My calculations with LDA in VASP gave the volume per atom and density of the 9 crystals of three elements shown in the table. I added the mean atomic mass for comparison. It is taken from the formula and is not an output of the calculations.

| crystal | structure | volume per atom (Å³) | density (g/cm³) | mean atomic mass (u) |
|---|---|---|---|---|
| NaTiO3 | cubic perovskite | 11.10 | 3.6 | 24 |
| CaTiO3 | cubic perovskite | 11.04 | 4.1 | 27 |
| NaTlS2 | P-4m2 | 26.53 | 4.6 | 73 |
| LiTeO3 | cubic perovskite | 12.64 | 4.8 | 37 |
| NaTeO3 | cubic perovskite | 12.76 | 5.2 | 40 |
| SrTiO3 | I4/mcm | 11.47 | 5.3 | 37 |
| KTeO3 | cubic perovskite | 13.16 | 5.4 | 43 |
| Sn4TeSe3 | Pm-3m | 26.76 | 6.5 | 105 |
| AlFe3B | Pm-3m | 10.31 | 6.6 | 41 |

The volume per atom ranges from 10.31 Å³ for AlFe3B to 26.76 Å³ for Sn4TeSe3. There is a rough trend in the table. The crystals with a larger volume per atom usually also have a higher mean atomic mass. An example that breaks the pattern is LiTeO3 compared with AlFe3B. Its volume per atom (12.64 Å³) is larger than that of AlFe3B (10.31 Å³), and still its mean atomic mass (37 u) is lower than the 41 u of AlFe3B. The mean volume per atom is 12.03 Å³ among the 6 crystals that contain oxygen and 21.20 Å³ among those that do not.